Below are 9 films that contain lead with their minimum direct gap, ionisation energy and electron affinity. All values are calculated: HSE06@PBE, run in GPAW. The geometries come from an earlier r2SCAN relaxation.

| crystal | crystal structure | film | minimum direct gap (eV) | ionisation energy (eV) | electron affinity (eV) |
|---|---|---|---|---|---|
| MgPb2Te2Se(110) | I4mm | 9.4 Å | 1.5 | 4.8 | 3.57 |
| PbTe(001) | rock salt | 16.1 Å | 1.2 | 4.8 | 3.60 |
| MgPbS2(010) | Pmmn | 17.1 Å | 2.4 | 5.0 | 2.89 |
| Pb3Se2S(11-20) | P-3m1 | 8.5 Å | 1.9 | 5.0 | 3.27 |
| Pb2SeS(100) | P4/nmm | 4.2 Å | 2.4 | 5.2 | 2.98 |
| CdPbTeS(11-20) | R3m | 8.4 Å | 2.2 | 5.3 | 3.50 |
| MgPbSeS(11-20) | P-6m2 | 7.9 Å | 2.3 | 5.6 | 3.35 |
| CdPbSe2(10-10) | P6_3mc | 7.3 Å | 2.1 | 5.7 | 3.65 |
| PbF2(010) | Pnma | 3.9 Å | 6.0 | 7.9 | 1.88 |

The minimum direct gap and the electron affinity tend to move in opposite directions here. One exception: CdPbTeS(11-20) has a larger minimum direct gap than Pb3Se2S(11-20), 2.2 eV against 1.9 eV, but its electron affinity is larger, 3.50 eV against 3.27 eV. The 3 crystals that contain tellurium have a mean electron affinity of 3.56 eV. The others average 3.00 eV.